For 8 crystals of space group I4/mmm we computed the densities of states near the Fermi level at the LDA level in SIESTA 5.4.2. The results are given in the following table. The crystal structures used here had been relaxed beforehand with PBE. We list the mean atomic mass for reference. It is taken from the formula rather than computed.

```
crystal  mean atomic mass (u)  DOS within 0.2 eV of the Fermi level (states/eV per atom)
TaNbRu2                   119                                                      1.099
RuMo4                      97                                                      0.876
Ta2VC3                     75                                                      0.405
TiAl2Ir                    74                                                      0.911
TiAl2Rh                    51                                                      0.990
Al2Ga                      41                                                      0.422
TiAl2Co                    40                                                      0.946
TiAl2Ni                    40                                                      1.099
```

The density of states near the Fermi level does not follow the mean atomic mass in any obvious way here. For the series TiAl2Co 0.946 states/eV per atom, TiAl2Rh 0.990 states/eV per atom, TiAl2Ir 0.911 states/eV per atom, going down the group does not move the density of states near the Fermi level consistently up or down.